**Table of calculated minimum direct gaps: crystals that contain aluminium**

The table reports minimum direct gaps for 13 crystals that contain aluminium. These values were not measured but calculated, with WC in Elk 10.4.9. Prior to these calculations, the structures were relaxed with PBEsol. The mean atomic mass listed in the table is obtained from the formula alone, not from the calculations.

```
crystal                    mean atomic mass (u)  minimum direct gap (eV)
YScAl2N4 (P4mm)                            30.5                    0.146
AlIn2SbP2 (Imm2)                           73.4                    0.266
ScAl2InN4 (P4mm)                           33.7                    0.742
InAlN2 (P3m1)                              42.5                    0.922
ScAlInN3 (I4mm)                            38.1                    0.924
AlSb (wurtzite)                            74.4                    0.955
AlIn2P3 (P3m1)                             58.3                    1.127
YScAlN3 (P3m1)                             33.8                    1.416
AlInP2 (P3m1)                              50.9                    1.518
InAlN2 (P4/mmm)                            42.5                    2.434
Al3InN4 (I4/mmm)                           31.5                    3.214
LaAlO3 (cubic perovskite)                  42.8                    3.566
AlN (wurtzite)                             20.5                    4.119
```

A clear correlation between mean atomic mass and minimum direct gap is not found in the present data. Averaged over the 4 crystals that contain scandium, the minimum direct gap is 0.807 eV. For the other crystals, the average is 2.013 eV.